For 6 crystals of space group Pmn2_1 that contain sulfur, the formation energy, maximum zone-centre phonon frequency without LO shift and minimum optical phonon frequency were calculated with SevenNet-0 using SevenNet, and the table gives the results.

| crystal | formation energy (eV/atom) | max. phonon at Γ, no LO shift (cm⁻¹) | min. optical phonon at Γ (cm⁻¹) |
|---|---|---|---|
| PbSO4 | −1.491 | 1046.9 | 33 |
| Co2W2CS | 0.072 | 573.5 | −74 |
| Ni2W2CS | 0.124 | 570.1 | −60 |
| Al2SeS | −0.699 | 411.3 | 48 |
| In2SeS | −0.495 | 263.8 | 19 |
| NaBiSeS | −0.615 | 213.0 | 30 |

The highest minimum optical phonon frequency in the table belongs to Al2SeS, at 48 cm⁻¹, and the lowest to Co2W2CS, at −74 cm⁻¹. As the formation energy increases, the minimum optical phonon frequency mostly decreases. Compare Ni2W2CS with Co2W2CS: the formation energy is 0.124 eV/atom against 0.072 eV/atom, while the minimum optical phonon frequency is −60 cm⁻¹ against −74 cm⁻¹, so Ni2W2CS has the higher minimum optical phonon frequency despite the higher formation energy. Split by whether they contain selenium, the crystals differ in mean minimum optical phonon frequency: 32 cm⁻¹ for those 3, −34 cm⁻¹ for the others.

Any negative phonon frequency listed here is an imaginary frequency, so the structure is not stable in this form.